### Results for crystals of space group Pmma: effective electron mass and band gap

We calculated the effective electron mass and band gap of 6 crystals of space group Pmma with PBE, using GPAW, and collect the results here. Note that the mean atomic mass comes from the formula alone, not from the calculations.

| crystal | mean atomic mass (u) | electron mass (mₑ) | band gap (eV) |
|---|---|---|---|
| MgZnSnO4 | 39 | 0.240 | 1.1 |
| ZnCdGeO4 | 45 | 0.160 | 0.6 |
| KLaZr2O6 | 46 | 0.727 | 3.4 |
| BaSrZr2O6 | 50 | 0.512 | 3.2 |
| RbCaIBr2 | 82 | 0.354 | 3.5 |
| CuHgSBr | 94 | 0.269 | 0.5 |

There is a tendency for the effective electron mass and the band gap to rise together, so a larger effective electron mass usually comes with a larger band gap. Compare KLaZr2O6 and RbCaIBr2. The effective electron mass is larger for KLaZr2O6 (0.727 mₑ against 0.354 mₑ), but the band gap of KLaZr2O6 is smaller (3.4 eV against 3.5 eV), contrary to the trend. Of all the crystals listed, KLaZr2O6 has the largest effective electron mass (0.727 mₑ) and ZnCdGeO4 the smallest (0.160 mₑ).